This table holds calculated Poisson's ratio, volume per atom and density for 12 crystals of space group Cm. The method was PET-OMAD-S+D3(BJ), run in UPET.

\begin{tabular}{lrrr}
\hline
crystal & Poisson's ratio & volume per atom (Å³) & density (g/cm³) \\
\hline
Sc2Al3GaN6 & 0.19 & 9.3 & 4.817 \\
AlGa5N6 & 0.27 & 11.0 & 5.763 \\
WMoTe2S2 & 0.26 & 19.3 & 8.594 \\
Mo5Te3Se7 & 0.26 & 20.0 & 7.851 \\
Al4Ga2AsP5 & 0.28 & 20.2 & 3.270 \\
AlGaInP3 & 0.30 & 21.3 & 3.955 \\
Al3Ga2InAs3P3 & 0.29 & 21.7 & 4.166 \\
Al5GaSb2P4 & 0.30 & 22.3 & 3.556 \\
Al4SbAsP2 & 0.30 & 22.3 & 3.405 \\
AlGaInAs3 & 0.30 & 23.7 & 5.088 \\
Ga2In2SbAsP2 & 0.31 & 24.6 & 5.298 \\
ZnCd3Se4 & 0.38 & 25.8 & 5.788 \\
\hline
\end{tabular}

The Poisson's ratio is highest for ZnCd3Se4 and lowest for Sc2Al3GaN6. The values are 0.38 and 0.19. Crystals with a higher Poisson's ratio mostly have a larger volume per atom as well. AlGa5N6 and Mo5Te3Se7 break the tendency. With 0.27, the Poisson's ratio of AlGa5N6 is higher than the 0.26 of Mo5Te3Se7. Its volume per atom, 11.0 Å³, is smaller than the 20.0 Å³ of Mo5Te3Se7.